Calculated distance to the site's neighbours and change in volume per atom of boron-doped crystals

Below are the calculated distance to the site's neighbours and change in volume per atom of 13 boron-doped crystals. All values come from GFN1-xTB calculations in tblite.

```
crystal    crystal structure                                                                defect  mean distance to neighbours (Å)  change in volume (%)
Ga3AlAs4               P-43m                                             B-doped, cell of 32 atoms                             2.16                −3.596
Si2Ge3Sn              Pmn2_1                                             B-doped, cell of 24 atoms                             2.20                −3.530
Si5Sn                   P3m1                                             B-doped, cell of 36 atoms                             2.24                −3.323
SiGe                      Cm                                             B-doped, cell of 30 atoms                             2.15                −3.228
Si9Sn5                   R3m                                             B-doped, cell of 42 atoms                             2.20                −3.017
Si3Ge5Sn2                 Cm                                             B-doped, cell of 30 atoms                             2.19                −2.938
SiGe6                    R3m                                             B-doped, cell of 42 atoms                             2.24                −2.103
Ge11Sn                  P3m1                                             B-doped, cell of 48 atoms                             2.26                −2.089
Si3Ge                    R3m   B-doped, +4.5% biaxial strain in the (0001) plane, cell of 28 atoms                             2.25                −1.879
C                       R-3m  B-doped, −0.75% biaxial strain in the (0001) plane, cell of 32 atoms                             1.48                 0.165
Ti5WC6                  C2/m                                             B-doped, cell of 36 atoms                             2.17                 0.901
Ti4CN3                P4/mmm                                             B-doped, cell of 32 atoms                             2.14                 1.149
GeC                rock salt                                             B-doped, cell of 32 atoms                             2.28                 1.344
```

The largest change in volume per atom belongs to B-doped GeC (1.344 %). The smallest belongs to B-doped Ga3AlAs4 (−3.596 %). The distance to the site's neighbours does not follow the change in volume per atom in any clear way here. A mean change in volume per atom of 0.890 % is found for the 4 crystals that contain carbon, against −2.856 % for the remaining ones.